Below are 9 crystals that contain silicon with their bulk modulus, mean nearest-neighbour distance, Young's modulus and density, each calculated with SevenNet-l3i5 using SevenNet 0.13.0.

```
crystal,structure,bulk modulus (GPa),mean nearest-neighbour distance (Å),Young's modulus (GPa),density (g/cm³)
Ta3Si,Pm-3n,206.73,2.630,242.3,14.21
Ir2SiGe,Pmn2_1,171.61,2.474,128.6,13.39
PdPt2RuSi4,Pm,158.51,2.434,109.4,9.80
Zr4PdPt3Si4,Pm,174.46,2.590,159.3,9.72
Ni2PdIrSi4,Pm,166.89,2.347,128.0,8.11
TiCo4Mo5Si6,Amm2,204.62,2.344,169.5,7.30
FeSi,P2_13,187.52,2.283,184.0,6.32
TiNiSi4,R-3m,114.31,2.403,95.2,4.03
Si7SnC8,P3m1,202.25,1.908,292.4,3.82
```

As a rule, the bulk modulus is higher where the Young's modulus is higher, with some exceptions. FeSi runs against this trend. Its Young's modulus is higher than that of TiCo4Mo5Si6 (184.0 GPa against 169.5 GPa), yet its bulk modulus is lower (187.52 GPa against 204.62 GPa). Of all entries, Ta3Si has the highest bulk modulus (206.73 GPa) and TiNiSi4 the lowest bulk modulus (114.31 GPa).